Calculated density and band gap for crystals of space group Cm that contain phosphorus

Calculations with WC in SIESTA 5.4.2 were carried out for 20 crystals of space group Cm that contain phosphorus, and the resulting density and band gap are tabulated below. Mean atomic masses are taken from the chemical formula and are not results of the calculations.

| crystal | density (g/cm³) | band gap (eV) | mean atomic mass (u) |
|---|---|---|---|
| GaAlP2 | 3.196 | 1.466 | 39.66 |
| Al6SbAs4P | 3.565 | 1.205 | 51.19 |
| Al3Ga2InAs5P | 4.334 | 0.953 | 61.73 |
| Ga2AsP | 4.670 | 0.909 | 61.34 |
| AlGa3As3P | 4.522 | 0.899 | 61.49 |
| AlGa7As5P3 | 4.597 | 0.873 | 61.41 |
| Al5Sb3AsP | 3.841 | 0.782 | 60.61 |
| Al5SbAs3P | 3.576 | 0.721 | 51.24 |
| Al4SbP3 | 2.947 | 0.621 | 40.33 |
| Al2Ga3InAs5P | 4.585 | 0.592 | 65.29 |
| Al2Ga3Sb3P2 | 4.516 | 0.383 | 69.04 |
| TaNbP4 | 6.990 | 0.000 | 66.29 |
| Ta4Nb2AsPC4 | 10.517 | 0.000 | 88.63 |
| AlGa3P2N2 | 4.292 | 0.000 | 40.76 |
| GaIn5SbAs4P | 5.371 | 0.000 | 91.35 |
| Ga5InSb3As2P | 5.279 | 0.000 | 84.13 |
| AlGa3Bi3P | 6.378 | 0.000 | 111.76 |
| GaIn5As5P | 5.330 | 0.000 | 87.45 |
| Ga5InSb3AsP2 | 5.150 | 0.000 | 80.47 |
| GaInSbP | 5.117 | 0.000 | 84.32 |

- Averaged over the 12 crystals that contain aluminium, the band gap is 0.708 eV. Over the other crystals it is 0.114 eV.
- The density mostly decreases as the band gap increases.
- An exception is Al3Ga2InAs5P: its band gap is larger than that of Al4SbP3 (0.953 eV against 0.621 eV), yet its density is higher (4.334 g/cm³ against 2.947 g/cm³).

Band gaps calculated with WC are usually smaller than measured ones.